Computed density, mean nearest-neighbour distance and formation energy for crystals that contain germanium

Below are density, mean nearest-neighbour distance and formation energy for 8 crystals that contain germanium. All numbers come from our own MACE-MPA-0 calculations in MACE 0.3.16. Whether each of these crystals can actually be made does not follow from the calculations, and some are known only on paper.

\begin{tabular}{lrrr}
\hline
crystal & density (g/cm³) & mean nearest-neighbour distance (Å) & formation energy (eV/atom) \\
\hline
ZrNbSi8Ge2 (Amm2) & 4.509 & 2.52 & 0.0165 \\
Ge2SnTe3 (C2/m) & 6.207 & 3.03 & -0.1644 \\
Si6GeC7 (R3m) & 3.570 & 1.91 & -0.1729 \\
Pt2Ir2SiGe3 (Pm) & 13.303 & 2.49 & -0.4895 \\
GeSnO3 (cubic perovskite) & 5.999 & 2.19 & -1.1251 \\
GeC2O6 (C2) & 3.698 & 1.43 & -1.2457 \\
LiGeNO (Pca2\_1) & 4.005 & 1.83 & -1.2647 \\
MgZnGe2O4 (Cmmm) & 5.007 & 2.15 & -1.3378 \\
\hline
\end{tabular}

The density and the mean nearest-neighbour distance tend to rise together here: a higher density usually comes with a larger mean nearest-neighbour distance. GeSnO3 and ZrNbSi8Ge2 do not fit the tendency. With the higher density (5.999 g/cm³ against 4.509 g/cm³), GeSnO3 still has the smaller mean nearest-neighbour distance (2.19 Å against 2.52 Å). Ge2SnTe3 has the largest mean nearest-neighbour distance in the table, at 3.03 Å, and GeC2O6 the smallest, at 1.43 Å.